**Computed change in volume per atom and distance to the site's neighbours of selected point defects in crystals that contain antimony**

The table lists the change in volume per atom and distance to the site's neighbours of 8 point defects in crystals that contain antimony, calculated with r2SCAN in VASP.

```
crystal   crystal structure                      defect  change in volume (%)  mean distance to neighbours (Å)
GaSb            zinc blende  Pt-doped, cell of 32 atoms                 -0.52                             2.57
AlIn2Sb3              I-4m2                      10% Ge                 -0.33                             2.74
Sb                     R-3m                    6.25% Au                 -5.78                             2.97
Pa3Sb4                I-43d                    8.33% Zr                 -0.94                             3.11
Ga3SbAs2               P3m1  Si-doped, cell of 24 atoms                 -0.94                             2.40
GaIn7Sb8              P-4m2                    12.5% Ge                 -2.74                             2.63
GaInSb2                 R3m  Pb-doped, cell of 28 atoms                  1.69                             2.91
RuSb2                  Pnnm  Sn-doped, cell of 24 atoms                  0.20                             2.90
```

Within this table, change in volume per atom does not follow distance to the site's neighbours in any evident way.